Maximum atomic spin moment and gap between filled and empty levels of point defects in crystals that contain silicon

Here are the maximum atomic spin moment and gap between filled and empty levels of 7 point defects in crystals that contain silicon, as obtained from PBE+D3 calculations with CP2K. Before these calculations, the structures had been relaxed with PBE.

```
crystal    crystal structure                                     defect  max. spin moment of an atom (μB)  gap between filled and empty levels (eV)
Zn2SiO4                I-42d               Si vacancy, cell of 27 atoms                             0.863                                       0.5
Si3N4                 P6_3/m                  C-doped, cell of 42 atoms                             0.740                                       1.1
SiO2                P4_12_12                                     25% Ga                             0.195                                       0.0
SiGe2PbO8                 C2                                    6.25% N                             1.000                                       1.6
Si5SnC6                 P3m1           C interstitial, cell of 37 atoms                             0.750                                       0.2
Si3Ge3N8                  Pm                                    6.25% C                             0.849                                       0.6
Si4SnC5                 P3m1  C vacancy (site 3 of 5), cell of 29 atoms                             0.000                                       0.0
```

There is a tendency for the gap between filled and empty levels to be larger where the maximum atomic spin moment is larger. An exception to this is the Si vacancy in Zn2SiO4 compared with C-doped Si3N4. Its maximum atomic spin moment is larger (0.863 μB against 0.740 μB), and still its gap between filled and empty levels (0.5 eV) is smaller than that of C-doped Si3N4 (1.1 eV).